A comparison of point defects in crystals that contain antimony by density of states near the Fermi level, change in volume per atom and distance to the site's neighbours

This table contains 10 point defects in crystals that contain antimony together with their density of states near the Fermi level, change in volume per atom and distance to the site's neighbours. None of the values were taken from elsewhere, since I calculated all of them with PBEsol in VASP.

| crystal | crystal structure | defect | DOS within 0.4 eV of the Fermi level (states/eV per atom) | change in volume (%) | mean distance to neighbours (Å) |
|---|---|---|---|---|---|
| Ga2In2Sb3P | R3m | 25% Pb | 0.185 | 5.25 | 2.77 |
| MnCuSb | half-Heusler | Bi-doped, cell of 24 atoms | 0.537 | 1.08 | 2.65 |
| AlInSbP | R3m | As-doped, cell of 28 atoms | 0.099 | 0.82 | 2.60 |
| InAuSb2 | P3m1 | Ga-doped, cell of 36 atoms | 0.541 | 0.29 | 2.69 |
| Ti3Sb | Pm-3n | Sn-doped, cell of 32 atoms | 1.476 | 0.17 | 2.90 |
| YSb | rock salt | As-doped, cell of 32 atoms | 0.166 | -1.07 | 2.96 |
| CaCuSb | P6_3/mmc | Se-doped, cell of 24 atoms | 0.347 | -1.57 | 2.50 |
| Tl2BiSb | P4/mmm | S-doped, cell of 32 atoms | 0.528 | -1.70 | 3.36 |
| In3Bi2Sb | P3m1 | 16.7% Ge | 0.186 | -1.75 | 2.78 |
| FeOsSb3As | Pm | 16.7% P | 0.442 | -4.77 | 2.63 |

I also checked whether the distance to the site's neighbours depends on the density of states near the Fermi level, but the values in the table show no clear link. At the top of the range for distance to the site's neighbours is S-doped Tl2BiSb with 3.36 Å, and at the bottom is Se-doped CaCuSb with 2.50 Å.